The minimum direct gaps of 14 crystals of two elements were calculated with LDA, using FLEUR, and are given in the table. Relaxation of the structures was done earlier, with HSE06+D3. Mean atomic mass is not a calculated result. It follows from the formula.

| crystal | minimum direct gap (eV) | mean atomic mass (u) |
|---|---|---|
| InSe (R3m) | 0.26 | 97 |
| HgF (I4/mmm) | 2.55 | 110 |
| HgS (P3_221) | 1.53 | 116 |
| PtS2 (CdI2 type) | 0.79 | 86 |
| GaS (P6_3/mmc) | 1.53 | 51 |
| CS2 (Cmce) | 3.16 | 25 |
| WSe2 (P6_3/mmc) | 1.58 | 114 |
| SnSe2 (CdI2 type) | 1.06 | 92 |
| HgO (C2/c) | 1.32 | 108 |
| HgI (I4/mmm) | 1.92 | 164 |
| HfSe2 (CdI2 type) | 1.31 | 112 |
| HgBr (I4/mmm) | 2.60 | 140 |
| AlS (P6_3/mmc) | 2.32 | 30 |
| InSe (P6_3/mmc) | 0.27 | 97 |

Mean atomic mass and minimum direct gap are not clearly related here. Mean minimum direct gap: 0.90 eV for the 5 crystals that contain selenium, 1.97 eV for the others.